The table lists 15 crystals that contain zirconium together with their mean nearest-neighbour distance and density, as calculated with PBEsol in VASP. Unlike the other columns, the mean atomic mass comes straight from the formula rather than from the calculations.

| crystal | structure | mean nearest-neighbour distance (Å) | density (g/cm³) | mean atomic mass (u) |
|---|---|---|---|---|
| Zr4GeBi7 | Pm | 2.991 | 10.52 | 158.4 |
| Zr3Au | Pm-3n | 2.805 | 9.65 | 117.7 |
| Zr3Zn | P6_3/mmc | 2.962 | 7.09 | 84.8 |
| ZrTaSi2 | Pmc2_1 | 2.531 | 8.49 | 82.1 |
| Sr2ZrHfP4 | P2/m | 2.730 | 5.36 | 71.1 |
| Zr2HfN3 | C2/c | 2.248 | 9.57 | 67.2 |
| Zr2Hf2VN5 | R-3m | 2.203 | 10.00 | 66.0 |
| Sr4ZrHf3O12 | P4/m | 2.170 | 7.18 | 58.5 |
| ZrNb7N8 | Cmmm | 2.179 | 8.32 | 53.4 |
| Zr2Nb3C2N3 | R3m | 2.224 | 7.78 | 52.7 |
| ZrHf2TiO8 | P-4m2 | 2.022 | 8.15 | 52.0 |
| ZrNbNi2Si4 | Pmmm | 2.582 | 6.18 | 51.7 |
| ZrTiC2 | C2/m | 2.215 | 5.95 | 40.8 |
| ZrHfSi2O8 | Pmmm | 1.893 | 6.01 | 37.8 |
| Ca3ZrTi2O9 | P-3m1 | 2.052 | 4.07 | 30.1 |

As a rough rule here, the higher the density, the higher the mean atomic mass. ZrHf2TiO8 and Sr2ZrHfP4 go against this. The density of ZrHf2TiO8 is higher (8.15 g/cm³ versus 5.36 g/cm³), but its mean atomic mass, 52.0 u, is lower than the 71.1 u of Sr2ZrHfP4. The lower density of Sr2ZrHfP4 comes entirely from how much space its atoms need. Its volume per atom is 22.0 Å³, against 10.6 Å³ for ZrHf2TiO8, which outweighs the heavier atoms of Sr2ZrHfP4. Averaged over the 3 crystals that contain titanium, the density is 6.06 g/cm³. The other crystals average 8.01 g/cm³. At the top end of the density column is Zr4GeBi7 (10.52 g/cm³), and at the bottom end is Ca3ZrTi2O9 (4.07 g/cm³).